## Calculated formation energy, bulk modulus and mean nearest-neighbour distance for crystals that contain phosphorus

The data cover 13 crystals that contain phosphorus. For each one the table gives the formation energy, bulk modulus and mean nearest-neighbour distance. We calculated them with MACE-MPA-0, using MACE 0.3.16.

```
crystal	structure	formation energy (eV/atom)	bulk modulus (GPa)	mean nearest-neighbour distance (Å)
InP	rock salt	0.00	81	2.76
Ag6SbPTe6	R3m	-0.03	27	2.75
Al4SbAs2P	I-4	-0.41	77	2.45
Al5As4P	I-4	-0.52	88	2.43
La4MgP4O	P-43m	-1.57	68	2.40
Li16Nb2P8O	R-3	-0.83	50	2.36
GaRu2P	P2_1	-0.41	166	2.35
Al6As4PN	Pm	-0.53	84	2.28
Co4W4B2AsP	Pm	-0.33	317	2.24
In2BAsP2	Imm2	-0.04	67	2.22
InBAsP	Pm	0.09	71	2.21
InB3Sb2P2	Pm	0.15	59	2.09
Al5AsP2N2	Cm	-0.75	106	2.07
```

Knowing the bulk modulus of a crystal here does not help predict its formation energy. La4MgP4O and In2BAsP2 are close in bulk modulus, with 68 GPa and 67 GPa. Still, their values of formation energy are far apart, -1.57 eV/atom and -0.04 eV/atom.